### The formation energies of crystals that contain tin

For a first look at crystals that contain tin, the table shows the formation energies of 7 of them, as calculated with LDA in Quantum ESPRESSO. You do not need a calculation for the mean atomic mass: it comes straight from the formula.

```
crystal     structure  formation energy (eV/atom)  mean atomic mass (u)
GeSnC2           P3m1                       0.963                  53.8
Si4Ge4SnC         R3m                       0.295                  53.4
Si2Ge3Sn         Imm2                       0.041                  65.5
Ge4SnSe3S2        R3m                      -0.315                  71.0
Sn4Te3Se         R-3m                      -0.319                 117.1
SnSe        rock salt                      -0.440                  98.8
Sn2SeS         P4/mmm                      -0.470                  87.1
```

Crystals with a higher mean atomic mass mostly have a lower formation energy. The trend is not followed by Sn4Te3Se and Sn2SeS. The mean atomic mass of Sn4Te3Se is higher (117.1 u, against 87.1 u for Sn2SeS), while the formation energy of Sn4Te3Se, at -0.319 eV/atom, is higher than the -0.470 eV/atom of Sn2SeS. GeSnC2 and Si4Ge4SnC have nearly the same mean atomic mass (53.8 u and 53.4 u), but clearly different values of the formation energy: 0.963 eV/atom and 0.295 eV/atom. The 4 crystals that contain selenium have a mean formation energy of -0.386 eV/atom. For the others, the mean is 0.433 eV/atom.